The electron affinity, band gap and mean nearest-neighbour distance shown here for 14 films with (10-10) faces were obtained by calculation, with r2SCAN as the method and VASP 6.6.1 as the program.

| crystal | crystal structure | film | electron affinity (eV) | band gap (eV) | mean nearest-neighbour distance (Å) |
|---|---|---|---|---|---|
| CsCaBr3(10-10) | P6_3/mmc | 13.4 Å | 1.5 | 4.93 | 3.060 |
| Pb6Te5Se(10-10) | P-3m1 | 3.9 Å | 3.9 | 0.70 | 2.951 |
| InSb(10-10) | wurtzite | 4.0 Å | 3.6 | 1.41 | 2.811 |
| GaSb(10-10) | wurtzite | 3.8 Å | 3.7 | 1.46 | 2.620 |
| CdPbSeS(10-10) | P6_3mc | 3.6 Å | 3.6 | 1.71 | 2.610 |
| Mg4PBr5(10-10) | P-62m | 6.8 Å | 2.8 | 3.12 | 2.529 |
| HgS(10-10) | wurtzite | 3.6 Å | 4.4 | 1.16 | 2.473 |
| GaAs(10-10) | wurtzite | 13.7 Å | 3.9 | 1.22 | 2.424 |
| ZnSe(10-10) | wurtzite | 10.4 Å | 3.7 | 2.23 | 2.398 |
| MgS(10-10) | wurtzite | 7.0 Å | 2.7 | 3.94 | 2.360 |
| InN(10-10) | wurtzite | 9.2 Å | 4.7 | 0.47 | 2.099 |
| BP(10-10) | wurtzite | 13.8 Å | 4.4 | 0.67 | 1.923 |
| AlInO3(10-10) | P6_3/mmc | 8.5 Å | 4.0 | 1.91 | 1.902 |
| AlGa5N6(10-10) | P31m | 9.5 Å | 3.7 | 2.42 | 1.885 |

If we compare the band gap with the electron affinity, the one generally rises as the other falls, though not in every case. The tendency does not always hold. For AlInO3(10-10) the band gap is 1.91 eV, for InSb(10-10) it is 1.41 eV. The electron affinity of AlInO3(10-10) is 4.0 eV, which is larger than the 3.6 eV of InSb(10-10). Likewise, when we compare AlGa5N6(10-10) with CdPbSeS(10-10), AlGa5N6(10-10) has the larger band gap of the two, at 2.42 eV versus 1.71 eV, whereas its electron affinity, 3.7 eV, is larger than that of CdPbSeS(10-10), which is 3.6 eV. The largest electron affinity in the table belongs to InN(10-10), at 4.7 eV, and the smallest to CsCaBr3(10-10), at 1.5 eV.